# Computed maximum atomic spin moment and maximum gap near the Fermi level for a set of point defects in crystals that contain cadmium

Listed below are maximum atomic spin moment and maximum gap near the Fermi level for 8 point defects in crystals that contain cadmium. None of the values is measured, since all come from HSEsol calculations in VASP 6.6.1. The geometries used here come from an earlier relaxation with r2SCAN.

| crystal | crystal structure | defect | max. spin moment of an atom (μB) | max. gap near the Fermi level (eV) |
|---|---|---|---|---|
| ZnCdTe2 | P-4m2 | 12.5% Bi | 0.027 | 1.300 |
| MgZnCd4Se6 | Cm | Cd vacancy (site 4 of 4), cell of 35 atoms | 0.269 | 1.435 |
| Cd2TeSe | Pmn2_1 | 12.5% Bi | 0.390 | 0.266 |
| CdHgSeS | R3m | Cd vacancy, cell of 27 atoms | 0.218 | 0.455 |
| Cr2CdS4 | spinel | 12.5% P | 3.135 | 0.847 |
| MgCdS2 | P3m1 | Mg vacancy, cell of 35 atoms | 0.264 | 2.414 |
| Mg4CdO5 | I-4m2 | 10% N | 0.547 | 1.755 |
| MgCdTe2 | P3m1 | Sb-doped, cell of 36 atoms | 0.214 | 1.364 |

Of the crystals listed, the Mg vacancy in MgCdS2 has the largest maximum gap near the Fermi level, at 2.414 eV. The smallest maximum gap near the Fermi level belongs to Cd2TeSe with 12.5% Bi, at 0.266 eV. No systematic trend links the maximum atomic spin moment to the maximum gap near the Fermi level in this set. A similar maximum atomic spin moment does not imply a similar maximum gap near the Fermi level. The Cd vacancy in MgZnCd4Se6 and the Mg vacancy in MgCdS2 have maximum atomic spin moments of 0.269 μB and 0.264 μB but maximum gaps near the Fermi level of 1.435 eV and 2.414 eV.